This table holds calculated values of net spin moment per atom and band gap on the k-point mesh for 20 crystals that contain manganese. The calculations used r2SCAN and were run in VASP 6.6.1. The crystal structures had been relaxed with PBE+U before these calculations. Zero stands for any gap under 0.1 eV. The mean atomic mass is not a result of the calculations. It follows directly from the formula.

```
crystal	net moment per atom (μB)	gap on the k-point mesh (eV)	mean atomic mass (u)
Hf9MnO20 (C2/m)	0.10	1.2	66
Cs3Mn2O4 (Fddd)	1.00	0.0	64
Cs2Rb4Mn2O5 (C2/m)	0.00	0.4	61
Ba3MnZnO6 (R-3c)	0.00	2.7	57
Mn2Ag4O5 (Fddd)	0.00	0.0	56
MnPbF4 (I4_1/a)	0.00	3.8	56
HfMnO3 (Pnma)	0.00	3.4	56
MnNiW2O8 (C2/m)	0.58	1.5	51
La3ZrMn5O14 (P321)	0.87	0.0	44
MnAg2SiO5 (P4/nmm)	0.33	0.0	42
Sr2Mn3CuO6 (Fmmm)	0.83	0.1	42
MnCr3Ag2O8 (R3m)	0.79	0.0	40
Na4MnAuO5 (Cmcm)	0.36	0.4	39
Mn2Ag2Si2O7 (Ama2)	0.00	1.3	38
SrMn4AlO7 (Cmc2_1)	0.08	0.2	34
Ca2MnGe2O7 (P-42_1m)	0.00	1.8	33
Ca3MnRuO7 (I4mm)	0.39	0.0	32
CaMnGe2O7 (Ama2)	0.27	1.1	32
K2Mn6O13 (C2/m)	0.86	0.0	29
Li4Mn3CrO8 (P-1)	0.06	1.1	23
```

As the net spin moment per atom grows, the band gap on the k-point mesh tends to fall, though not in every case. An exception appears between MnNiW2O8 (net spin moment per atom 0.58 μB, band gap on the k-point mesh 1.5 eV) and Mn2Ag4O5 (net spin moment per atom 0.00 μB, band gap on the k-point mesh 0.0 eV). The net spin moment per atom is larger for MnNiW2O8, but its band gap on the k-point mesh is larger.